## Calculated gap between filled and empty levels, change in volume per atom, distance to the site's neighbours and maximum atomic spin moment of point defects in crystals that contain oxygen

We calculate the gap between filled and empty levels, change in volume per atom, distance to the site's neighbours and maximum atomic spin moment of 8 point defects in crystals that contain oxygen with SOGGA in VASP, and the following table reports the results.

```
crystal  crystal structure                      defect  gap between filled and empty levels (eV)  change in volume (%)  mean distance to neighbours (Å)  max. spin moment of an atom (μB)
HfSiO4            I4_1/amd  Ru-doped, cell of 48 atoms                                      0.57                  −0.4                             2.20                              2.80
SrTiO3              I4/mcm  Si-doped, cell of 40 atoms                                      0.00                   4.7                             2.33                              0.44
MgMoO4                P2/c  Ta-doped, cell of 24 atoms                                      0.00                   1.4                             1.92                              0.14
MgO2                  Pa-3  Br-doped, cell of 48 atoms                                      1.07                   4.1                             2.19                              0.46
NiO                   R-3m  Pb-doped, cell of 28 atoms                                      0.07                   5.9                             2.38                              1.29
Ba2SnO4             I4/mmm   V-doped, cell of 35 atoms                                      0.35                  −1.9                             1.96                              0.93
HfO2              P4_2/nmc                     6.25% W                                      1.17                  −0.7                             2.03                              1.52
TiO2              P4_2/mnm  Cr-doped, cell of 24 atoms                                      0.00                  −1.2                             1.91                              1.88
```

The table shows a general tendency for the distance to the site's neighbours to rise as the change in volume per atom rises. One exception concerns Ta-doped MgMoO4 and HfO2 with 6.25% W: Ta-doped MgMoO4 has the larger change in volume per atom, 1.4 % compared with −0.7 %, but its distance to the site's neighbours, 1.92 Å, is smaller than the 2.03 Å of HfO2 with 6.25% W. For the distance to the site's neighbours, Pb-doped NiO marks the upper end of the table at 2.38 Å, and Cr-doped TiO2 marks the lower end at 1.91 Å.